Below are Young's modulus, maximum zone-centre phonon frequency without LO shift and minimum optical phonon frequency of 21 crystals of space group C2/m, all computed with EAM in LAMMPS.

```
crystal     Young's modulus (GPa)  max. phonon at Γ, no LO shift (cm⁻¹)  min. optical phonon at Γ (cm⁻¹)
Pt6WMo2                        77                                   172                               40
AgAu3Pd4                      105                                   179                               51
FeAu3                         119                                   185                               62
Mg2Ag5                         52                                   304                               72
Ni5Au2                        108                                   232                               72
Ni5Ag2                         92                                   258                               75
PdPt4                         179                                   183                               79
Co2Cu4Ag                       85                                   256                               80
Fe9CoPt2                      232                                   323                               81
NiPd                          122                                   253                               86
Re2W5                         517                                   262                               87
Fe4Co2NiPt                    114                                   290                               89
Ag3W5                         233                                   214                               91
Co3Pt2                        160                                   247                              101
Ni4Pt                         193                                   297                              103
TiMo6                         280                                   299                              108
CoCu3                         145                                   290                              113
Ni4Pd                         165                                   279                              121
AgMo7                         277                                   276                              128
FeNi7                         203                                   318                              131
FeNi4                         262                                   404                              193
```

The Young's modulus is mostly higher where the minimum optical phonon frequency is higher. Against this tendency, the minimum optical phonon frequency of Ni4Pd exceeds that of Re2W5 (121 cm⁻¹ against 87 cm⁻¹), while its Young's modulus is lower: 165 GPa against 517 GPa. CoCu3 and Fe9CoPt2 are another exception. CoCu3 has the higher minimum optical phonon frequency (113 cm⁻¹ against 81 cm⁻¹), yet its Young's modulus is lower than that of Fe9CoPt2 (145 GPa against 232 GPa). Minimum optical phonon frequency barely separates NiPd from Re2W5 (86 cm⁻¹, 87 cm⁻¹). Young's modulus does: 122 GPa against 517 GPa.